# Computed formation energy and net spin moment per atom outside the frozen 4f shells for a set of crystals that contain iron

Listed below are 12 crystals that contain iron together with their formation energy and net spin moment per atom outside the frozen 4f shells, as calculated with PBE in VASP 6.6.1.

```
crystal	formation energy (eV/atom)	net moment per atom, without frozen 4f (μB)
Tb2MnFe3Ge4 (P-4m2)	-0.47	0.0
NdFeP3 (Pbcm)	-0.77	0.0
Pr2Fe6Sn3 (Amm2)	-0.11	0.0
Dy4FeBi2 (I-42d)	-0.37	0.0
Nd3Fe3Ge7 (Amm2)	-0.49	0.0
Pr2Fe3CoSi4 (P4mm)	-0.53	0.2
Dy2FeSn3 (P6_3/mmc)	-0.32	0.3
Pr2Fe12Si7 (P-6)	-0.36	0.8
Dy3Fe12Pd8Si6 (Fm-3m)	-0.35	0.9
DyZn2Fe3 (P6/mmm)	-0.06	1.0
TbCrFe9Mo2 (Imm2)	-0.01	1.0
Sm2Ga2Fe15 (R-3m)	-0.03	1.5
```

The formation energy spans a range from −0.77 eV/atom for NdFeP3 to −0.01 eV/atom for TbCrFe9Mo2. Crystals with a larger net spin moment per atom outside the frozen 4f shells mostly show a higher formation energy too, even if a few do not follow this pattern. One exception is Pr2Fe3CoSi4: its net spin moment per atom outside the frozen 4f shells of 0.2 μB is larger than that of Pr2Fe6Sn3 (0.0 μB), but its formation energy, −0.53 eV/atom, is lower than the −0.11 eV/atom of Pr2Fe6Sn3.